### Table of change in volume per atom, substitution energy and distance to the site's neighbours for point defects in crystals that contain tellurium

Data: change in volume per atom, substitution energy and distance to the site's neighbours of 13 point defects in crystals that contain tellurium, each value calculated in UPET with PET-OMat-S.

| crystal | crystal structure | defect | change in volume (%) | substitution energy (eV) | mean distance to neighbours (Å) |
|---|---|---|---|---|---|
| Cd3Hg3Te4Se2 | Cm | Cl-doped, cell of 24 atoms | 2.3 | -0.51 | 3.09 |
| Cd2TeSe | R3m | I-doped, −1.2% biaxial strain in the (0001) plane, cell of 28 atoms | 1.0 | 0.03 | 3.06 |
| Ge2TeSe | R3m | Bi-doped, cell of 28 atoms | 0.6 | 1.00 | 3.01 |
| MgMnTeSe | Cm | Bi-doped, cell of 32 atoms | 2.7 | 0.58 | 3.01 |
| RuTe2 | Pa-3 | Sb-doped, cell of 24 atoms | 5.7 | 2.06 | 2.98 |
| MgZnTe2 | P3m1 | Cl-doped, cell of 36 atoms | -0.2 | -0.80 | 2.90 |
| Ga2Te5 | I4/m | Hg-doped, cell of 56 atoms | 0.1 | 0.86 | 2.88 |
| CdTe | zinc blende | Hf-doped, cell of 32 atoms | 1.1 | 1.02 | 2.79 |
| Hg3Te2S | P3m1 | Ga-doped, cell of 24 atoms | -1.1 | -0.46 | 2.70 |
| HgTe | zinc blende | Fe-doped, cell of 32 atoms | -1.8 | 0.90 | 2.65 |
| TiRuTe | half-Heusler | Se-doped, cell of 24 atoms | -1.3 | 0.22 | 2.61 |
| Ga2TeSe2 | I4_1md | As-doped, cell of 30 atoms | -0.6 | 1.23 | 2.46 |
| ScBiTeO2 | I4mm | Ge-doped, cell of 25 atoms | -1.6 | 0.14 | 2.14 |

The change in volume per atom and the distance to the site's neighbours tend to rise together. An exception: Sb-doped RuTe2, with a larger change in volume per atom than I-doped Cd2TeSe (5.7 % against 1.0 %), has a distance to the site's neighbours of 2.98 Å, which is smaller than the 3.06 Å of I-doped Cd2TeSe. The change in volume per atom ranges from -1.8 % for Fe-doped HgTe to 5.7 % for Sb-doped RuTe2.

Defect energies are for neutral defects, with atoms exchanged with the pure elements.